The table lists the minimum direct gap, electron affinity and ionisation energy of 7 films with (001) faces that contain iodine, calculated with HSE06@PBE in GPAW. The structures had been relaxed beforehand with PBEsol.

| crystal | crystal structure | film | minimum direct gap (eV) | electron affinity (eV) | ionisation energy (eV) |
|---|---|---|---|---|---|
| PtI2(001) | P2_1/c | 10.0 Å | 1.30 | 5.18 | 6.3 |
| Li3Ag2I5(001) | – | 15 Å, Ag at the surface | 3.53 | 3.77 | 5.7 |
| PbI2(001) | rutile | 11.8 Å | 2.59 | 3.73 | 6.2 |
| Li2HIO(001) | Pnma | 6.5 Å | 4.94 | 1.77 | 6.7 |
| LiI(001) | rock salt | 8.9 Å | 5.28 | 1.42 | 6.6 |
| KI(001) | rock salt | 10.5 Å | 4.94 | 1.42 | 6.4 |
| CsI(001) | rock salt | 15.3 Å | 4.87 | 1.26 | 6.1 |

On the whole, the minimum direct gap fell as the electron affinity rose, though not in every case. This did not hold for Li2HIO(001) and CsI(001). Li2HIO(001) had a larger electron affinity (1.77 eV, against 1.26 eV for CsI(001)), and yet its minimum direct gap was larger: 4.94 eV against 4.87 eV. At the top of the range in electron affinity stood PtI2(001) with 5.18 eV, and at the bottom CsI(001) with 1.26 eV.